We used GPAW with PBE+D3(BJ) to calculate the volume per atom, density and band gap of 14 crystals with the zinc-blende structure, and the table summarizes what came out. The mean atomic mass needs no calculation, as it follows from the formula alone.

| crystal | volume per atom (Å³) | mean atomic mass (u) | density (g/cm³) | band gap (eV) |
|---|---|---|---|---|
| ZnO | 12.05 | 41 | 5.61 | 0.661 |
| BAs | 13.56 | 43 | 5.25 | 1.179 |
| InN | 15.66 | 64 | 6.83 | 0.000 |
| BSb | 17.68 | 66 | 6.23 | 0.728 |
| ZnS | 19.39 | 49 | 4.17 | 2.180 |
| CuBr | 22.54 | 72 | 5.28 | 0.493 |
| ZrCl | 23.15 | 63 | 4.54 | 0.000 |
| GaS | 24.84 | 51 | 3.40 | 0.000 |
| CdS | 24.93 | 72 | 4.81 | 1.117 |
| ScSe | 26.53 | 62 | 3.88 | 0.000 |
| ZnTe | 28.00 | 96 | 5.72 | 1.331 |
| InS | 30.11 | 73 | 4.05 | 0.000 |
| MgTe | 32.85 | 76 | 3.84 | 2.556 |
| AgI | 34.55 | 117 | 5.64 | 1.338 |

Across the table, the volume per atom ranges from 12.05 Å³ for ZnO to 34.55 Å³ for AgI. There is a general tendency for the volume per atom to be larger where the mean atomic mass is higher. A counterexample is BSb, whose mean atomic mass (66 u) is higher than that of GaS (51 u) but whose volume per atom (17.68 Å³) is smaller than the value for GaS (24.84 Å³).